## Fermi velocity and lattice parameter a across crystals of space group Pmm2 that contain molybdenum

I calculated the Fermi velocity and lattice parameter a for 19 crystals of space group Pmm2 that contain molybdenum with PBEsol, using VASP, and put the results in the table below.

| crystal | mean Fermi velocity (×10⁵ m/s) | a (Å) |
|---|---|---|
| NbMoAs2 | 4.026 | 3.35 |
| ZrMoSnC | 3.045 | 3.10 |
| MoSnPbC | 3.817 | 3.08 |
| TiMoSi2 | 5.138 | 3.07 |
| TaMoSnC | 3.754 | 3.02 |
| ScGa2Mo | 3.146 | 2.85 |
| TaMoC2 | 3.702 | 2.84 |
| NbMoSiC | 3.951 | 2.84 |
| NbMoC2 | 3.647 | 2.84 |
| WMoC2 | 5.113 | 2.82 |
| TiMoC2 | 2.613 | 2.77 |
| NbPt2Mo | 5.084 | 2.75 |
| PtRh2Mo | 3.528 | 2.74 |
| PtIrWMo | 5.288 | 2.74 |
| NiRuWMo | 3.490 | 2.74 |
| AlPt2Mo | 3.623 | 2.73 |
| Pt2WMo | 3.734 | 2.73 |
| CrMoC2 | 4.030 | 2.72 |
| CuIrMo2 | 3.972 | 2.70 |

I don't see any clear relation between the lattice parameter a and the Fermi velocity in this table. With 2.75 Å and 2.73 Å, NbPt2Mo and Pt2WMo are almost level in lattice parameter a. Their Fermi velocity is another matter: 5.084 ×10⁵ m/s against 3.734 ×10⁵ m/s.

Bear in mind that some of these crystals exist only on paper, and calculations like these don't show which ones can be made.